## A data brief on crystals that contain tin: effective hole mass, band gap and effective electron mass

The effective hole mass, band gap and effective electron mass shown for the following 8 crystals that contain tin were obtained by calculation, with LDA (VWN) as the method and FLEUR as the code. Before these calculations, all structures were relaxed with PBE+D3(BJ). Unlike the other columns, the mean atomic mass is taken from the formula, not calculated.

| crystal | structure | hole mass (mₑ) | band gap (eV) | electron mass (mₑ) | mean atomic mass (u) |
|---|---|---|---|---|---|
| ZnSnO2 | I4mm | 0.495 | 1.10 | 0.251 | 54.02 |
| SiSn3S8 | P-3m1 | 1.000 | 0.75 | 0.482 | 53.39 |
| Sn3SeS5 | P3m1 | 0.540 | 0.64 | 0.343 | 66.16 |
| PtSnS4 | P3m1 | 1.069 | 0.55 | 0.531 | 73.67 |
| PtSn2S6 | P-3m1 | 1.766 | 0.47 | 0.396 | 69.43 |
| Sn3Se4S2 | R3 | 0.604 | 0.45 | 0.278 | 81.79 |
| ZrSnSe2S2 | P3m1 | 0.294 | 0.33 | 0.394 | 72.00 |
| HgSnS3 | R-3 | 0.402 | 0.31 | 0.066 | 83.10 |

The band gap ranges from 0.31 eV for HgSnS3 to 1.10 eV for ZnSnO2. On the whole, the band gap and the mean atomic mass move in opposite directions: a larger band gap mostly goes with a lower mean atomic mass. For ZnSnO2 and SiSn3S8, the relation is reversed. The band gap of ZnSnO2 is larger (1.10 eV against 0.75 eV), but its mean atomic mass is higher (54.02 u against 53.39 u).